## Crystals of space group Amm2 that contain oxygen: calculated density and band gap

The table that follows reports the density and band gap of 14 crystals of space group Amm2 that contain oxygen, each calculated with LDA in CP2K 2026.2.

| crystal | density (g/cm³) | band gap (eV) |
|---|---|---|
| ZnSn3O4 | 6.040 | 0.656 |
| KLaTi2O6 | 5.345 | 1.770 |
| MoSnO5 | 5.145 | 0.000 |
| InFeH2O4 | 5.160 | 0.856 |
| Al4SiSnO10 | 4.367 | 3.912 |
| PbTiO3 | 8.402 | 1.780 |
| CdSn3O4 | 6.745 | 0.000 |
| ZrTi3N4O2 | 3.701 | 0.579 |
| MgSn3O4 | 5.516 | 0.667 |
| Ti2S3O | 3.659 | 0.000 |
| ZrTiAl4O10 | 4.082 | 3.161 |
| CuSn3O4 | 6.112 | 0.000 |
| InCuSn2O6 | 6.503 | 0.000 |
| ZnCdSn4O10 | 6.367 | 0.794 |

Across these crystals, knowing the density says little about the band gap.